Below you find the maximum zone-centre phonon frequency without LO shift, Poisson's ratio and shear modulus for 11 crystals of space group Cmmm. The numbers are calculated values. We used CHGNet 0.3.0 in the chgnet package.

| crystal | max. phonon at Γ, no LO shift (cm⁻¹) | Poisson's ratio | shear modulus (GPa) |
|---|---|---|---|
| MoTe2O9 | 892 | 0.23 | 76.21 |
| TaW2O8 | 877 | 0.32 | 98.79 |
| NbW2O8 | 841 | 0.32 | 97.64 |
| W2SnO8 | 839 | 0.32 | 99.04 |
| SnSiO4 | 794 | 0.32 | 84.70 |
| TaSbO4 | 761 | 0.37 | 43.75 |
| Re2MoO9 | 727 | 0.27 | 78.91 |
| HfSnO4 | 686 | 0.32 | 70.36 |
| TaRuO4 | 615 | 0.40 | 38.11 |
| NbGaSe2O2 | 497 | 0.36 | 24.80 |
| CoNiF4 | 393 | 0.35 | 22.37 |

In most cases a higher maximum zone-centre phonon frequency without LO shift goes with a higher shear modulus. The tendency does not always hold. For MoTe2O9 the maximum zone-centre phonon frequency without LO shift is 892 cm⁻¹, for W2SnO8 it is 839 cm⁻¹. The shear modulus of MoTe2O9 is 76.21 GPa, which is lower than the 99.04 GPa of W2SnO8. The 3 crystals that contain tungsten have a mean maximum zone-centre phonon frequency without LO shift of 852 cm⁻¹. For the others the mean is 671 cm⁻¹.